Below are minimum direct gaps of 7 crystals of space group Amm2. They come from HSE06@PBE calculations run in GPAW. Before these calculations, the structures had been relaxed with LDA. No calculation was needed for the mean atomic mass. The formula gives it.

```
crystal,minimum direct gap (eV),mean atomic mass (u)
Zn4TeSe2S,1.68,72.39
Mg3Zn5O8,3.34,32.99
BaSrZr2O6,5.50,50.34
BaCaZr2O6,5.65,45.59
RbNa5S6,2.84,32.73
CsNa5S6,2.65,36.69
KNa5S6,2.88,28.87
```

Between the mean atomic mass and the minimum direct gap, this table shows no clear connection. The minimum direct gap decreases steadily along KNa5S6 2.88 eV, RbNa5S6 2.84 eV, CsNa5S6 2.65 eV. Only one element changes, going down its group. For the minimum direct gap, Zn4TeSe2S marks the low end of the table and BaCaZr2O6 the high end. Averaged over the 4 crystals that contain sulfur, the minimum direct gap is 2.51 eV. The remaining crystals give 4.83 eV.